# Densities of states near the Fermi level of crystals of two elements, calculated values

For this sheet I ran r2SCAN+rVV10 calculations in VASP on 16 crystals of two elements. The table gives the resulting densities of states near the Fermi level. Before these calculations, I relaxed the crystal structures with PBEsol. I obtained the mean atomic mass from the formula of each crystal, not from the calculations.

| crystal | structure | mean atomic mass (u) | DOS within 0.2 eV of the Fermi level (states/eV per atom) |
|---|---|---|---|
| AgW6 | Fmmm | 173.0 | 0.476 |
| Cs3Bi2 | C2/c | 163.3 | 1.178 |
| MgBi2 | Cmcm | 147.4 | 0.484 |
| Ta3Mo2 | Fmmm | 146.9 | 0.778 |
| Nb2Hg | P6_3/mmc | 128.8 | 0.536 |
| Ta2N | P-31m | 125.3 | 0.306 |
| TaSi2 | P6_422 | 79.0 | 0.339 |
| ScNb2 | P6_3/mmc | 76.9 | 1.043 |
| OsB2 | Pmmn | 70.6 | 0.186 |
| ZrFe2 | cubic Laves | 67.6 | 0.535 |
| AlAg | R-3m | 67.4 | 0.252 |
| Nb2N | P-31m | 66.6 | 0.363 |
| PbH4 | Cmcm | 42.2 | 0.156 |
| MoB2 | P6_3/mmc | 39.2 | 0.189 |
| SnH4 | Cmcm | 24.5 | 0.132 |
| Si3C | Pmn2_1 | 24.1 | 0.093 |

The density of states near the Fermi level ranges from 0.093 states/eV per atom for Si3C up to 1.178 states/eV per atom for Cs3Bi2. In most cases, the crystal with the higher mean atomic mass also has the higher density of states near the Fermi level. One counterexample is AgW6 compared with ScNb2. Its mean atomic mass is higher (173.0 u versus 76.9 u), while its density of states near the Fermi level is lower (0.476 states/eV per atom versus 1.043 states/eV per atom).